Films with (110) faces: density of states near the Fermi level and work function

The table below lists the calculated density of states near the Fermi level and work function of 16 films with (110) faces. All values were obtained with LDA in GPAW 26.7.0. Before these calculations, the structures were relaxed with a different method, PBE.

| crystal | crystal structure | film | DOS within 0.2 eV of the Fermi level (states/eV per atom) | work function (eV) |
|---|---|---|---|---|
| Ta5Al4Ni6(110) | – | 11 Å, Al at the surface | 0.77 | 4.34 |
| Ta(110) | bcc | 9.4 Å | 1.33 | 4.97 |
| FeCu3(110) | P4/mmm | 7.2 Å | 0.62 | 4.49 |
| Al3Rh(110) | P4/mmm | 8.1 Å | 0.57 | 4.72 |
| AlGaCo2(110) | P4/mmm | 10.1 Å | 0.66 | 5.09 |
| HfTiSi2Ge2(110) | F222 | 10.9 Å | 0.51 | 4.22 |
| ScTaGe4(110) | F222 | 4.5 Å | 0.49 | 4.40 |
| ZrTiSi4(110) | F222 | 6.4 Å | 0.54 | 4.20 |
| VB(110) | rock salt | 10.6 Å | 0.71 | 4.53 |
| Ti4Ta5Ni6(110) | – | 11 Å, Ti at the surface | 1.25 | 4.68 |
| Nb(110) | bcc | 9.4 Å | 1.34 | 4.73 |
| Co(110) | fcc | 8.7 Å | 1.20 | 3.89 |
| CdTe(110) | rock salt | 12.9 Å | 0.33 | 5.17 |
| TiC(110) | rock salt | 15.3 Å | 0.33 | 4.27 |
| NiPtSi2(110) | Pmc2_1 | 9.0 Å | 0.38 | 4.99 |
| CuAu(110) | P4/mmm | 10.1 Å | 0.30 | 5.20 |

The density of states near the Fermi level ranges from 0.30 states/eV per atom for CuAu(110) to 1.34 states/eV per atom for Nb(110). In this table, the density of states near the Fermi level and the work function show no clear relation to each other. The 4 crystals that contain tantalum have a mean density of states near the Fermi level of 0.96 states/eV per atom, the others one of 0.62 states/eV per atom.